This page collects calculated band gaps for 7 crystals that contain tellurium. The calculations used r2SCAN+D3(BJ) as implemented in VASP 6.6.1. Structures come from an earlier relaxation with PBE+D3(BJ). Unlike the other columns, the mean atomic mass needs no calculation and follows from the formula.

```
crystal,structure,band gap (eV),mean atomic mass (u)
BiTe,P-3m1,0.000,168
Bi3SbTe3S3,Cm,0.773,123
In2Sb2Te5Se,Pm,0.000,119
Ga4PbTe7,P-3m1,0.000,115
ZnCdTeSe,Pmm2,0.831,96
Al2TeSe,R3m,1.286,65
Na4SrTe2F2,P4/mmm,0.925,53
```

The mean atomic mass mostly runs against the band gap. A crystal whose band gap is larger usually has a lower mean atomic mass. An exception appears with Bi3SbTe3S3, whose band gap of 0.773 eV exceeds that of Ga4PbTe7 (0.000 eV). Its mean atomic mass, 123 u, is nevertheless higher than that of Ga4PbTe7, 115 u.